Computed band gaps in crystals that contain gallium

For 6 crystals that contain gallium, the band gaps were calculated with PBE+D3(BJ), using PySCF. The values are collected below. All structures used here come from an earlier relaxation with PBE. The mean atomic mass needs no calculation of the crystal. It is fixed by the chemical formula.

| crystal | structure | mean atomic mass (u) | band gap (eV) |
|---|---|---|---|
| Al2GaB3P3N3 | P31m | 24.25 | 1.0 |
| GaAlN2 | P-4m2 | 31.18 | 2.7 |
| GaAlP2 | P-4m2 | 39.66 | 1.7 |
| AlGaInP3 | P3m1 | 50.74 | 1.0 |
| GaInP2 | P-4m2 | 61.62 | 0.7 |
| Cs2GaAgCl6 | P-3m1 | 65.61 | 2.3 |

Knowing the mean atomic mass of a crystal in this set says little about its band gap. Of the crystals in the table, GaAlN2 has the largest band gap, 2.7 eV, and GaInP2 the smallest, 0.7 eV.